### Crystals that contain rubidium: band gap and effective electron mass

For 6 crystals that contain rubidium, the table gives the band gap and effective electron mass as calculated with PBEsol in VASP. The mean atomic mass is not a result of the calculations. It follows directly from the formula.

| crystal | band gap (eV) | electron mass (mₑ) | mean atomic mass (u) |
|---|---|---|---|
| RbLuTe2 (I4/mcm) | 1.63 | 0.84 | 129 |
| Rb4PtSnBr12 (P-3m1) | 1.27 | 0.47 | 90 |
| Cs3RbSe6 (Cm) | 0.63 | 0.47 | 96 |
| Rb3AgBr4 (Pm-3m) | 1.41 | 0.31 | 85 |
| RbMgSb (P4/nmm) | 1.06 | 0.28 | 77 |
| RbCu3S2 (C2/m) | 0.47 | 0.22 | 57 |

A larger effective electron mass mostly goes with a larger band gap in this table. Against this tendency, Cs3RbSe6 has a larger effective electron mass than Rb3AgBr4 (0.47 mₑ against 0.31 mₑ) and still a smaller band gap (0.63 eV against 1.41 eV). For the band gap, the extremes are RbLuTe2 at 1.63 eV and RbCu3S2 at 0.47 eV.